# Calculated gap between filled and empty levels, maximum shift of a host atom and defect formation energy of point defects in crystals that contain sulfur

Using VASP with PBE, we calculated the gap between filled and empty levels, maximum shift of a host atom and defect formation energy of 15 point defects in crystals that contain sulfur. The table summarizes the values.

| crystal | crystal structure | defect | gap between filled and empty levels (eV) | max. shift of a host atom (Å) | defect formation energy (eV) |
|---|---|---|---|---|---|
| Mg3Cd3Te2SeS3 | P31m | Se-on-Te antisite, cell of 36 atoms | 1.1 | 0.15 | -0.7 |
| SnPb4Se3S2 | R-3m | O interstitial, cell of 31 atoms | 0.2 | 0.52 | -0.4 |
| Sn4Se3S5 | R3m | S-on-Se antisite, cell of 24 atoms | 0.7 | 0.03 | 0.0 |
| Ge3SnSe3S | R3m | Sn vacancy, cell of 31 atoms | 0.0 | 0.58 | 0.7 |
| KS | P-62m | S vacancy (site 1 of 2), cell of 35 atoms | 1.5 | 0.87 | 0.9 |
| Hg2SeS | P3m1 | S vacancy, cell of 35 atoms | 0.0 | 2.07 | 1.0 |
| Zr2TiSnS8 | C2/m | S vacancy (next to 1 Sn and 2 Zr), cell of 23 atoms | 0.6 | 0.45 | 1.1 |
| Cd4HgS5 | R3m | Hg interstitial, cell of 31 atoms | 0.5 | 1.18 | 2.1 |
| NiH2SO5 | C2/c | H vacancy, cell of 35 atoms | 0.2 | 0.21 | 2.1 |
| Zn2BeTeS2 | Imm2 | Zn vacancy (next to 4 S), cell of 29 atoms | 0.0 | 0.14 | 2.6 |
| Al4InCuS8 | R3m | Cu-on-S antisite (next to 2 Al, 1 Cu and 1 In), cell of 28 atoms | 0.0 | 1.05 | 3.2 |
| Zn3Se2S | P6_3mc | Zn vacancy (next to 4 Se), cell of 35 atoms | 0.0 | 0.15 | 3.2 |
| ZnCdSeS | P3m1 | Se vacancy (next to 4 Zn), cell of 35 atoms | 0.9 | 0.91 | 3.3 |
| Sc4Se3S3 | – | Se vacancy (6-fold site), sheet, cell of 19 atoms | 0.3 | 0.08 | 3.7 |
| AlInS3 | R-3 | Al vacancy, cell of 29 atoms | 0.0 | 1.09 | 4.6 |

In this table, the maximum shift of a host atom and the gap between filled and empty levels show no clear relation to each other. The maximum shift of a host atom ranges from 0.03 Å for the S-on-Se antisite in Sn4Se3S5 to 2.07 Å for the S vacancy in Hg2SeS.

Defect energies are for neutral defects, with atoms exchanged with the pure elements.